The table below holds band gap and ionisation energy for 11 films that contain antimony. All values were calculated with HSE06 using VASP 6.6.1. Structures relaxed beforehand with r2SCAN.

| crystal | crystal structure | film | band gap (eV) | ionisation energy (eV) |
|---|---|---|---|---|
| SrCaSb(100) | I4/mmm | 9.7 Å | 0.342 | 2.7 |
| CaZrNi2Sb2(11-20) | R3m | 8.7 Å | 0.667 | 4.0 |
| GaSb(10-10) | wurtzite | 14.9 Å | 1.030 | 4.8 |
| Al2GaInSb4(010) | Cm | 11.0 Å | 1.153 | 5.1 |
| Al3BiSbAs(11-20) | P3m1 | 8.6 Å | 1.315 | 5.1 |
| Al3Ga2Sb4P(11-20) | R3m | 8.5 Å | 1.392 | 5.2 |
| Al2GaSb3(11-20) | P3m1 | 6.5 Å | 0.636 | 5.3 |
| In2SbAs(11-20) | P3m1 | 8.9 Å | 1.518 | 5.3 |
| Al2InSb3(100) | I-4m2 | 4.4 Å | 1.876 | 5.4 |
| CdSiSbN(11-20) | P3m1 | 3.9 Å | 2.432 | 5.5 |
| LiSbO3(11-20) | R-3 | 10.4 Å | 3.935 | 8.5 |

Of all entries, LiSbO3(11-20) has the highest ionisation energy and SrCaSb(100) the lowest (8.5 eV and 2.7 eV). Where the ionisation energy is higher, the band gap is mostly larger too. Counterexample: ionisation energy of Al2GaSb3(11-20) is higher than that of Al2GaInSb4(010) (5.3 eV, 5.1 eV), yet the band gap of Al2GaSb3(11-20) is smaller (0.636 eV, 1.153 eV).